Calculated substitution energy, change in volume per atom and distance to the site's neighbours of point defects in crystals that contain oxygen

For 11 point defects in crystals that contain oxygen, VASP 6.6.1 calculations at the PBE level give the substitution energy, change in volume per atom and distance to the site's neighbours shown below.

```
crystal    crystal structure                                                                defect  substitution energy (eV)  change in volume (%)  mean distance to neighbours (Å)
CsO2                  I4/mmm                                            Rb-doped, cell of 24 atoms                       0.1                -1.933                           3.0873
BaTiO3                   R3m  Rb-doped, −1.6% biaxial strain in the (0001) plane, cell of 35 atoms                       4.5                -0.082                           2.8885
LaYScAlO6                 R3                                            Sr-doped, cell of 40 atoms                       3.6                 0.170                           2.4499
ScIn3O6                   R3                                            La-doped, cell of 30 atoms                      -4.3                 2.577                           2.4250
In2Ge2O7               Fd-3m                                            Pb-doped, cell of 44 atoms                       2.0                 1.456                           2.2913
Zn2CdO3                 P3m1                                            La-doped, cell of 24 atoms                      -4.5                 2.871                           2.2714
ZnCdSnO4                Pmma                                            Bi-doped, cell of 28 atoms                       2.1                 2.145                           2.2700
HfSiO4              I4_1/amd                                            Sc-doped, cell of 36 atoms                       3.1                 0.397                           2.2376
HfSnO4                  Cmmm                                             N-doped, cell of 24 atoms                       5.1                 0.763                           2.1463
ZnO                rock salt                                            Ga-doped, cell of 32 atoms                       0.2                 1.222                           2.0662
ZrSiO4                 I-4m2   Ti-doped, −3.6% biaxial strain in the (001) plane, cell of 30 atoms                       0.2                -1.640                           1.8714
```

The largest distance to the site's neighbours belongs to Rb-doped CsO2 (3.0873 Å), the smallest to Ti-doped ZrSiO4 (1.8714 Å). Here distance to the site's neighbours says little about change in volume per atom. For Sr-doped LaYScAlO6 and La-doped ScIn3O6, distance to the site's neighbours is nearly equal (2.4499 Å against 2.4250 Å), while change in volume per atom differs clearly (0.170 % against 2.577 %).

All defects are neutral, with energies referring to atoms exchanged with the pure elements.